# Point defects in crystals that contain tellurium and their change in volume per atom, density of states near the Fermi level and distance to the site's neighbours

I ran r2SCAN calculations in VASP for 9 point defects in crystals that contain tellurium. The table gives their change in volume per atom, density of states near the Fermi level and distance to the site's neighbours.

```
crystal    crystal structure                      defect  change in volume (%)  DOS within 0.4 eV of the Fermi level (states/eV per atom)  mean distance to neighbours (Å)
Ti4TeS3                P-6m2                       25% W                  -1.4                                                       0.76                           2.4518
ScTe                P6_3/mmc                      25% Zr                  -0.4                                                       0.69                           2.9469
PtBiTe                 P2_13                       25% W                  -1.2                                                       0.62                           2.5181
PdTe               NiAs type  Au-doped, cell of 32 atoms                   0.9                                                       0.50                           2.8854
ReMoTe2S2               Imm2                      25% Sb                   2.1                                                       0.49                           2.6712
InTe               rock salt  Pb-doped, cell of 32 atoms                   1.0                                                       0.43                           3.1827
GaInTe2               P4/mmm                      25% Pb                   2.3                                                       0.40                           3.1265
Ga3Te4                 Fd-3m                    8.33% Zn                  -0.7                                                       0.25                           2.6614
CdSiTeC                  R3m  Al-doped, cell of 28 atoms                  -2.4                                                       0.17                           1.9951
```

Pb-doped InTe has the largest distance to the site's neighbours in the table, at 3.1827 Å. Al-doped CdSiTeC has the smallest, at 1.9951 Å. Crystals with a larger distance to the site's neighbours mostly have a larger change in volume per atom as well. It is a tendency, not a strict rule. ScTe with 25% Zr is one case that doesn't fit. Its distance to the site's neighbours of 2.9469 Å is larger than the 2.6712 Å of ReMoTe2S2 with 25% Sb. Its change in volume per atom of -0.4 % is smaller than the 2.1 % of ReMoTe2S2 with 25% Sb. ReMoTe2S2 with 25% Sb has a distance to the site's neighbours of 2.6712 Å and Ga3Te4 with 8.33% Zn one of 2.6614 Å, nearly the same. The change in volume per atom is 2.1 % for ReMoTe2S2 with 25% Sb but -0.7 % for Ga3Te4 with 8.33% Zn.